# Work function and density of states near the Fermi level in films with (110) faces

Calculations with PBE+rVV10L in VASP provide the work function and density of states near the Fermi level of the 9 films with (110) faces compiled below. Before these calculations, all structures were relaxed with PBEsol.

```
crystal          crystal structure                     film  work function (eV)  DOS within 0.2 eV of the Fermi level (states/eV per atom)
Au(110)                        bcc                    4.6 Å               5.430                                                      0.330
AlPt(110)                        –  13 Å, Al at the surface               4.833                                                      0.357
ScTaGa2As2(110)               F222                    6.6 Å               4.215                                                      0.372
Al2Pt3Ge(110)                    –  13 Å, Ge at the surface               4.580                                                      0.389
ZrC(110)                         –   8 Å, Zr at the surface               3.606                                                      0.467
MgNi2Sn(110)               Heusler                   10.8 Å               4.236                                                      0.553
W3Mo2(110)                    C2/m                   12.6 Å               4.352                                                      0.734
WMo(110)                      Cmme                    9.0 Å               4.206                                                      0.816
LuAlNiRe(110)                F-43m                    4.4 Å               3.163                                                      0.941
```

Among the entries, the highest density of states near the Fermi level belongs to LuAlNiRe(110), at 0.941 states/eV per atom, and the lowest to Au(110), at 0.330 states/eV per atom. Crystals with a higher density of states near the Fermi level tend to have a smaller work function. W3Mo2(110) and ScTaGa2As2(110) run counter to this trend. The density of states near the Fermi level is 0.734 states/eV per atom for W3Mo2(110) and 0.372 states/eV per atom for ScTaGa2As2(110), whereas the work function is 4.352 eV and 4.215 eV, so that the work function of W3Mo2(110) is larger despite its higher density of states near the Fermi level.